## Results for crystals that contain lead: formation energy and mean nearest-neighbour distance

Here we turn to 16 crystals that contain lead. Their formation energy and mean nearest-neighbour distance, as listed in the table, come from calculations with PBEsol performed in the unnamed code. Unlike the other columns, the mean atomic mass requires no calculation, since it is fixed by the formula.

```
crystal                    formation energy (eV/atom)  mean atomic mass (u)  mean nearest-neighbour distance (Å)
SrTa2PbO6 (P4/mmm)                              -2.53                    75                                2.173
LiPbP (P4_2/mmc)                                -0.13                    82                                2.534
SiGe2Pb (Ima2)                                   0.23                    95                                2.488
Fe2Pb (P6_3/mmc)                                 0.57                   106                                2.596
Rb2PbO3 (Cmcm)                                  -1.24                    71                                2.316
Ca3CdPt3Pb (R-3m)                               -0.24                   128                                2.907
K4AuPd3Pb4 (C222)                               -0.21                   125                                2.924
HfSnPb2O6 (P4/mmm)                              -1.99                    81                                2.207
PbSbO3 (cubic perovskite)                       -1.17                    75                                2.257
SnPb2S3 (P-3m1)                                 -0.53                   105                                2.913
TiPbN2 (Ima2)                                   -0.66                    71                                2.020
In2SnPb (I-42d)                                  0.06                   139                                3.015
Si2Ge3Pb (Imm2)                                  0.14                    80                                2.444
BaCaPb4 (Pnma)                                  -0.42                   168                                3.216
In3Ru2Pb (Pmna)                                  0.09                   126                                2.751
K2ZnPbAs2 (P-6m2)                               -0.16                    83                                2.966
```

Of the crystals listed, BaCaPb4 has the largest mean nearest-neighbour distance, at 3.216 Å, and TiPbN2 the smallest, at 2.020 Å. Where the mean atomic mass is higher, the mean nearest-neighbour distance is usually larger too. Counter to this trend, the mean atomic mass of In3Ru2Pb (126 u) is higher than that of K2ZnPbAs2 (83 u), and yet the mean nearest-neighbour distance of In3Ru2Pb (2.751 Å) is smaller than that of K2ZnPbAs2 (2.966 Å).